Calculations with r2SCAN in VASP were carried out for 14 crystals of space group R3m, and the resulting density and volume per atom are collected in the table. The column with the mean atomic mass is derived from the formula, not from the calculated results.

```
crystal,density (g/cm³),volume per atom (Å³),mean atomic mass (u)
Ti2Ta2NbC5,9.387,10.80,61.06
Al3B2Sb3As2,4.526,22.66,61.77
CoNi2RuSi8,5.240,13.26,41.84
MgTe,3.739,33.73,75.95
Cd2Hg5Te7,7.092,35.47,151.50
HfTa4W2C7,14.500,11.08,96.72
Sr2ZnPt,5.430,33.31,108.93
BaPH,3.775,24.82,56.44
Hg3Pb5Se4S4,6.485,33.32,130.12
CuGeBiSe,6.834,25.76,106.03
InAg3Au,11.332,18.62,127.08
LuScO3,6.725,13.23,53.58
CdO,6.457,16.51,64.20
InAuTe2,6.922,34.01,141.75
```

In terms of volume per atom, Cd2Hg5Te7 comes out on top with 35.47 Å³, and Ti2Ta2NbC5 at the bottom with 10.80 Å³. On the whole, mean atomic mass increases along with volume per atom: where the volume per atom is larger, the mean atomic mass is usually higher too. A counterexample is given by BaPH and HfTa4W2C7. Although BaPH has the larger volume per atom (24.82 Å³ against 11.08 Å³), a lower mean atomic mass is obtained for it (56.44 u against 96.72 u). The same is seen when MgTe is compared with InAg3Au. Although the volume per atom of MgTe is larger (33.73 Å³ vs. 18.62 Å³), the mean atomic mass of MgTe is lower, at 75.95 u compared with 127.08 u for InAg3Au. Similar volume per atom does not mean similar mean atomic mass here: MgTe and InAuTe2 are at 33.73 Å³ and 34.01 Å³ in volume per atom, but at 75.95 u and 141.75 u in mean atomic mass. The mean volume per atom is 34.40 Å³ for the 3 crystals that contain tellurium and 20.31 Å³ for all others in the table.